## Comparing density of states near the Fermi level, net spin moment per atom and degree of spin polarisation near the Fermi level across crystals that contain silicon

Here we have calculated the density of states near the Fermi level, net spin moment per atom and degree of spin polarisation near the Fermi level for 13 crystals that contain silicon, using PBEsol as the method and GPAW as the program, and collected the results in a table. For these calculations we started from crystal structures that had been relaxed with PBE.

| crystal | DOS within 0.2 eV of the Fermi level (states/eV per atom) | net moment per atom (μB) | degree of spin polarisation (%) |
|---|---|---|---|
| CoNiRu2Si4 (Pm) | 0.4 | 0.019 | 1.49 |
| PdRu4Si (P-6m2) | 1.6 | 0.144 | 2.44 |
| Hf3MoSi4 (Pm) | 0.5 | 0.051 | 9.41 |
| HfVCo4Si4 (Cmmm) | 0.6 | 0.096 | 11.31 |
| CoRuSiGe (Pm) | 0.6 | 0.129 | 19.94 |
| Ru4SiPb (P-6m2) | 1.5 | 0.188 | 24.34 |
| VW3Si5 (Imm2) | 0.5 | 0.104 | 38.07 |
| Mn3FeSi4 (R3) | 0.8 | 0.344 | 42.69 |
| Co3PtSi4 (P4mm) | 0.8 | 0.135 | 47.76 |
| VSiSnC (P3m1) | 0.5 | 0.775 | 48.44 |
| Co7SiGe (P3m1) | 1.2 | 0.984 | 61.55 |
| FeSi (P6/mmm) | 0.7 | 0.574 | 61.59 |
| Mn2CoSi (F-43m) | 0.8 | 0.750 | 98.60 |

As a rule of thumb for this table, a larger net spin moment per atom mostly comes with a higher degree of spin polarisation near the Fermi level, even if not every pair of crystals follows it. Not every pair follows the trend, however. PdRu4Si has a larger net spin moment per atom than VW3Si5, with 0.144 μB compared with 0.104 μB, but its degree of spin polarisation near the Fermi level of 2.44 % is lower than the 38.07 % of VW3Si5. A second exception comes from Ru4SiPb and Co3PtSi4. Of the two, Ru4SiPb has the larger net spin moment per atom, 0.188 μB against 0.135 μB, yet its degree of spin polarisation near the Fermi level of 24.34 % is lower than the 47.76 % of Co3PtSi4. Of all the crystals listed, Mn2CoSi has the highest degree of spin polarisation near the Fermi level (98.60 %) and CoNiRu2Si4 the lowest (1.49 %).